**Fermi velocity, lattice parameter a and formation energy of crystals with the zinc-blende structure**

This table brings together 8 crystals with the zinc-blende structure and reports their Fermi velocity, lattice parameter a and formation energy, which we compute with PBEsol in VASP.

| crystal | mean Fermi velocity (×10⁵ m/s) | a (Å) | formation energy (eV/atom) |
|---|---|---|---|
| LiO | 1.67 | 4.377 | -0.7415 |
| FeGe | 1.92 | 5.311 | 0.8316 |
| FeSi | 1.98 | 5.102 | 0.7494 |
| CoGe | 5.08 | 5.188 | 0.5135 |
| NiSe | 5.48 | 5.250 | -0.1979 |
| PdSe | 6.44 | 5.606 | -0.0733 |
| PtSe | 6.52 | 5.616 | 0.0764 |
| NiGe | 7.86 | 5.243 | 0.3073 |

LiO has the lowest formation energy of the set and FeGe the highest, with -0.7415 eV/atom and 0.8316 eV/atom. The formation energy varies from crystal to crystal without any evident link to the Fermi velocity.